The following table summarizes the interlayer binding energy, band gap and mean nearest-neighbour distance calculated for 17 sheets that contain sulfur, where every calculation used PBE+D3(BJ) in GPAW 26.7.0.

```json
[
  {"crystal": "GaS", "form": "parallel, S over a hollow", "binding energy of the two layers (J/m²)": 0.28, "band gap (eV)": 2.082, "mean nearest-neighbour distance (Å)": 2.356},
  {"crystal": "Al2SeS", "form": "parallel, Se over S", "binding energy of the two layers (J/m²)": 0.19, "band gap (eV)": 1.767, "mean nearest-neighbour distance (Å)": 2.385},
  {"crystal": "InS", "form": "parallel, S over a hollow", "binding energy of the two layers (J/m²)": 0.29, "band gap (eV)": 1.412, "mean nearest-neighbour distance (Å)": 2.530},
  {"crystal": "In2SeS", "form": "turned 180°, S over Se", "binding energy of the two layers (J/m²)": 0.19, "band gap (eV)": 1.322, "mean nearest-neighbour distance (Å)": 2.593},
  {"crystal": "GaInSeS", "form": "turned 180°, Se over S", "binding energy of the two layers (J/m²)": 0.19, "band gap (eV)": 1.218, "mean nearest-neighbour distance (Å)": 2.513},
  {"crystal": "MoSeS", "form": "parallel, S over Se", "binding energy of the two layers (J/m²)": 0.35, "band gap (eV)": 0.989, "mean nearest-neighbour distance (Å)": 2.446},
  {"crystal": "SnSeS", "form": "parallel, Se over Se", "binding energy of the two layers (J/m²)": 0.33, "band gap (eV)": 0.816, "mean nearest-neighbour distance (Å)": 2.639},
  {"crystal": "Bi2Te2S", "form": "parallel, Te over Te", "binding energy of the two layers (J/m²)": 0.24, "band gap (eV)": 0.755, "mean nearest-neighbour distance (Å)": 3.004},
  {"crystal": "HfSeS", "form": "turned 180°, S over S", "binding energy of the two layers (J/m²)": 0.36, "band gap (eV)": 0.641, "mean nearest-neighbour distance (Å)": 2.587},
  {"crystal": "WTeS", "form": "parallel, S over W", "binding energy of the two layers (J/m²)": 0.60, "band gap (eV)": 0.199, "mean nearest-neighbour distance (Å)": 2.523},
  {"crystal": "TiS2", "form": "turned 180°, S over Ti", "binding energy of the two layers (J/m²)": 0.45, "band gap (eV)": 0.000, "mean nearest-neighbour distance (Å)": 2.414},
  {"crystal": "ScInTe2S", "form": "turned 180°, S over In", "binding energy of the two layers (J/m²)": 0.35, "band gap (eV)": 0.000, "mean nearest-neighbour distance (Å)": 2.750},
  {"crystal": "Ta2SiS2", "form": "parallel, S over Si", "binding energy of the two layers (J/m²)": 0.56, "band gap (eV)": 0.000, "mean nearest-neighbour distance (Å)": 2.503},
  {"crystal": "NbSO", "form": "turned 180°, O over Nb", "binding energy of the two layers (J/m²)": 0.46, "band gap (eV)": 0.000, "mean nearest-neighbour distance (Å)": 2.214},
  {"crystal": "TaTeS", "form": "turned 180°, S over S", "binding energy of the two layers (J/m²)": 0.62, "band gap (eV)": 0.000, "mean nearest-neighbour distance (Å)": 2.577},
  {"crystal": "NbS2", "form": "parallel, S over S", "binding energy of the two layers (J/m²)": 0.38, "band gap (eV)": 0.000, "mean nearest-neighbour distance (Å)": 2.466},
  {"crystal": "MoTeS", "form": "parallel, Te over S", "binding energy of the two layers (J/m²)": 0.38, "band gap (eV)": 0.000, "mean nearest-neighbour distance (Å)": 2.515}
]
```

Across the table, the band gap generally runs opposite to the interlayer binding energy: where the interlayer binding energy is higher, the band gap is usually smaller. This trend does not hold for every pair, however. Of WTeS and ScInTe2S, WTeS has the higher interlayer binding energy (0.60 J/m² against 0.35 J/m²), yet its band gap (0.199 eV) is larger than that of ScInTe2S (0.000 eV).